**Crystals that contain lead: calculated elastic constant C44, volume per atom and bulk modulus**

The elastic constant C44, volume per atom and bulk modulus of 7 crystals that contain lead are listed below. They were computed with UPET, using PET-OMat-S.

| crystal | structure | C44 (GPa) | volume per atom (Å³) | bulk modulus (GPa) |
|---|---|---|---|---|
| RuPbO3 | cubic perovskite | 54.75 | 12.71 | 164.80 |
| ThCoPb | P-62m | 51.67 | 22.27 | 103.36 |
| Mg3PbS4 | Pm-3m | 33.66 | 20.74 | 64.02 |
| YCoPb5 | P4/mmm | 2.96 | 26.83 | 49.52 |
| HgPb4Se5 | I4/mmm | 12.74 | 29.01 | 45.27 |
| Li2CuPb | F-43m | 41.89 | 16.79 | 44.82 |
| Mg10ZnPb | P-62m | 10.61 | 22.60 | 34.16 |

Of all crystals in the table, HgPb4Se5 has the largest volume per atom, at 29.01 Å³. The smallest volume per atom belongs to RuPbO3, at 12.71 Å³. The table shows an inverse link. A higher elastic constant C44 mostly comes with a smaller volume per atom. The tendency fails for ThCoPb and Mg3PbS4. Of the two, ThCoPb has the higher elastic constant C44, with 51.67 GPa against 33.66 GPa. But the volume per atom of ThCoPb is larger: 22.27 Å³ against 20.74 Å³.